Computed densities of states near the Fermi level of selected crystals that contain tantalum

For 10 crystals that contain tantalum, the densities of states near the Fermi level were calculated with LDA (VWN), using FLEUR, and are listed in the table. All geometries had been relaxed with PBE+D3(BJ) prior to the calculations reported here. Unlike the other columns, the mean atomic mass is taken from the formula, not calculated.

| crystal | DOS within 0.2 eV of the Fermi level (states/eV per atom) | mean atomic mass (u) |
|---|---|---|
| TaBi2SbI2 (P-6m2) | 0.71 | 162.4 |
| TaWTeSe3 (P3m1) | 0.64 | 121.6 |
| TaPtSe4 (C2/m) | 0.56 | 115.3 |
| TaTeS (P-6m2) | 1.11 | 113.5 |
| TaWSe4 (P-6m2) | 0.42 | 113.4 |
| TaMoTeS3 (P3m1) | 0.55 | 83.4 |
| TaWS4 (P-6m2) | 0.39 | 82.2 |
| TaS2 (R-3m) | 0.49 | 81.7 |
| LiTa2S4 (P-3m1) | 0.39 | 71.0 |
| TaMoS4 (P-6m2) | 0.40 | 67.5 |

On the whole, the density of states near the Fermi level and the mean atomic mass rise together: a higher density of states near the Fermi level mostly goes with a higher mean atomic mass. The trend does not hold for TaTeS and TaWTeSe3. Although TaTeS has a higher density of states near the Fermi level (1.11 states/eV per atom versus 0.64 states/eV per atom), its mean atomic mass is lower, at 113.5 u compared with 121.6 u. On average, the density of states near the Fermi level is 0.77 states/eV per atom for the 3 crystals that contain tellurium, and 0.48 states/eV per atom for the rest.